For this screening we calculated the volume per atom, net spin moment per atom and formation energy of 11 crystals of space group I422 using PBE as implemented in VASP 6.6.1, and the results are collected in the table.

| crystal | volume per atom (Å³) | net moment per atom (μB) | formation energy (eV/atom) |
|---|---|---|---|
| Nb10FeBi4Sb | 19.8 | 0.157 | 0.09 |
| Hf10VSb5 | 21.3 | 0.000 | -0.42 |
| MnCoSn4 | 19.5 | 0.509 | -0.01 |
| Hf10NiBi5 | 22.2 | 0.000 | -0.14 |
| V10NiSnSb4 | 15.9 | 0.000 | -0.06 |
| Ti10FeSb5 | 18.0 | 0.066 | -0.47 |
| Zr10MnSnAs4 | 19.9 | 0.124 | -0.71 |
| Ti10Al4NiSb | 16.8 | 0.000 | -0.28 |
| V10CoBiSb4 | 16.1 | 0.024 | 0.03 |
| Hf10CoBi4Sb | 21.9 | 0.067 | -0.20 |
| MnAl4Cu | 15.4 | 0.189 | -0.19 |

The volume per atom spans from 15.4 Å³ for MnAl4Cu up to 22.2 Å³ for Hf10NiBi5. Across this set, knowing the volume per atom of a crystal says little about its formation energy. Close in volume per atom (19.8 Å³ and 19.9 Å³), Nb10FeBi4Sb and Zr10MnSnAs4 still end up well apart in formation energy (0.09 eV/atom and -0.71 eV/atom). Of all the crystals, 3 contain hafnium. Their mean volume per atom is 21.8 Å³, against 17.7 Å³ for the remaining ones.